Computed formation energy, volume per atom and density for crystals of three elements

The table below lists the formation energy, volume per atom and density of 10 crystals of three elements, all calculated with SevenNet-l3i5 in SevenNet.

| crystal | structure | formation energy (eV/atom) | volume per atom (Å³) | density (g/cm³) |
|---|---|---|---|---|
| ThCdSe3 | Cmcm | −1.2413 | 26.4 | 7.325 |
| AlGa3Au2 | Pn-3m | −0.2762 | 19.6 | 8.899 |
| NbWMo | Fmm2 | −0.0924 | 16.7 | 12.318 |
| Pd3Rh5Mo | Imm2 | −0.0653 | 14.8 | 11.575 |
| TiCo6Ge6 | P6/mmm | −0.3356 | 13.0 | 8.228 |
| HfNbC2 | P-3m1 | −0.3663 | 12.6 | 9.759 |
| SrTiO3 | P4mm | −3.1450 | 12.4 | 4.932 |
| LaGaO3 | I4/mcm | −2.6678 | 12.1 | 7.048 |
| Zr3SiO8 | P4/mmm | −2.7651 | 10.5 | 5.658 |
| ZrTi3N4 | R-3m | −1.7229 | 10.2 | 5.896 |

- NbWMo came out with the highest density (12.318 g/cm³), while SrTiO3 had the lowest density (4.932 g/cm³).
- The table showed a tendency for the density to be higher in crystals whose formation energy was higher.
- Against this tendency, the density of AlGa3Au2 (8.899 g/cm³) was lower than that of HfNbC2 (9.759 g/cm³), even though AlGa3Au2 had the higher formation energy (−0.2762 eV/atom against −0.3663 eV/atom).
- Mean density: 5.879 g/cm³ for the 3 crystals that contain oxygen, 9.143 g/cm³ for the others.